I ran PBE+D3(BJ) calculations in VASP 6.6.1 for 13 sheets that contain selenium. The table gives their interlayer binding energy and minimum direct gap.

```
crystal                             form  binding energy of the two layers (J/m²)  minimum direct gap (eV)
MoSe2               parallel, Se over Mo                                    0.529                     1.48
Bi2TeSe2            parallel, Se over Bi                                    0.339                     0.87
Ga2TeSe          turned 180°, Se over Ga                                    0.298                     0.92
GaInSe2    turned 180°, Se over a hollow                                    0.297                     1.06
PtSeS            turned 180°, Se over Pt                                    0.485                     1.02
Ga2SeS           turned 180°, Se over Ga                                    0.288                     1.79
BiSbTe2Se        turned 180°, Te over Bi                                    0.407                     0.52
BiAsTeSe2           parallel, Te over Se                                    0.255                     0.73
ScSbTe2Se           parallel, Se over Te                                    0.251                     0.60
SiSeS                parallel, Se over S                                    0.237                     1.09
SnSeS                 parallel, S over S                                    0.328                     1.18
MoSeS             turned 180°, Se over S                                    0.354                     1.02
Bi2Se3           turned 180°, Se over Se                                    0.216                     0.81
```

The largest minimum direct gap belongs to Ga2SeS, with 1.79 eV. The smallest belongs to BiSbTe2Se, with 0.52 eV. Knowing the minimum direct gap of a crystal here tells you little about its interlayer binding energy. The 5 crystals that contain tellurium have a mean minimum direct gap of 0.73 eV. The others average 1.18 eV.